Results: shear modulus and volume per atom for crystals of space group P4/mmm

I used UPET 0.3.1 with PET-OMAD-S to calculate the shear modulus and volume per atom of the 14 crystals of space group P4/mmm in this table. I did not calculate the mean atomic mass. It is fixed by the formula of each crystal.

| crystal | shear modulus (GPa) | volume per atom (Å³) | mean atomic mass (u) |
|---|---|---|---|
| CsSnI2Cl | 8 | 41.4 | 108.2 |
| LaY | 11 | 32.6 | 113.9 |
| ZrTi | 19 | 19.3 | 69.5 |
| La2PS | 26 | 25.8 | 85.2 |
| Ca2TeS | 31 | 27.0 | 60.0 |
| Sc2GaAg | 34 | 18.8 | 66.9 |
| CaHf2W2S6 | 38 | 18.9 | 87.0 |
| Hg2Ir | 50 | 20.9 | 197.8 |
| Ta5W4Mo | 58 | 16.5 | 173.6 |
| CaCdO2 | 64 | 13.2 | 46.1 |
| TiMoN2 | 116 | 9.6 | 43.0 |
| Zr2CN | 153 | 12.2 | 52.1 |
| Hf2CN | 171 | 11.8 | 95.7 |
| Ti2CN | 177 | 9.5 | 30.4 |

On the whole, the volume per atom is smaller where the shear modulus is higher. I note Ca2TeS against ZrTi as an exception: the shear modulus is 31 GPa vs. 19 GPa, so the shear modulus of Ca2TeS is higher, while its volume per atom, 27.0 Å³, is larger than the 19.3 Å³ I get for ZrTi.